Calculated mean nearest-neighbour distance and electron affinity of films with (001) faces

This table shows the mean nearest-neighbour distance and electron affinity of 11 films with (001) faces. None of the values is measured: all were calculated in the unnamed plane-wave code with PBE.

```
crystal          crystal structure                     film  mean nearest-neighbour distance (Å)  electron affinity (eV)
HfO2(001)                   rutile                    4.9 Å                               2.0055                   2.249
MgSiO3(001)                   C2/m                   22.2 Å                               1.7067                   3.320
RbF(001)                 rock salt                   11.5 Å                               2.8210                   0.831
Al2O3(001)                    C2/m                    5.5 Å                               1.7608                   3.538
RbBiO2(001)                   C2/c                   12.6 Å                               2.2854                   2.227
RbCl(001)                rock salt                   16.7 Å                               3.3245                   1.304
BaF2(001)                     Pnma                   12.0 Å                               2.5989                   0.967
SnO2(001)                   rutile                    9.7 Å                               2.0252                   6.032
SrMgO2(001)                   Pnma                   11.4 Å                               2.1012                   2.828
Sr2Ca3Br10(001)                  –  11 Å, Sr at the surface                               2.9167                   1.927
CaBr2(001)                  rutile                    4.4 Å                               2.8028                   2.601
```

Crystals with a larger electron affinity tend to have a smaller mean nearest-neighbour distance. The tendency is not without exceptions. Compare RbCl(001) with RbF(001): the electron affinity of RbCl(001), 1.304 eV, is larger than the 0.831 eV of RbF(001), and yet the mean nearest-neighbour distance of RbCl(001), 3.3245 Å, is larger than that of RbF(001), 2.8210 Å.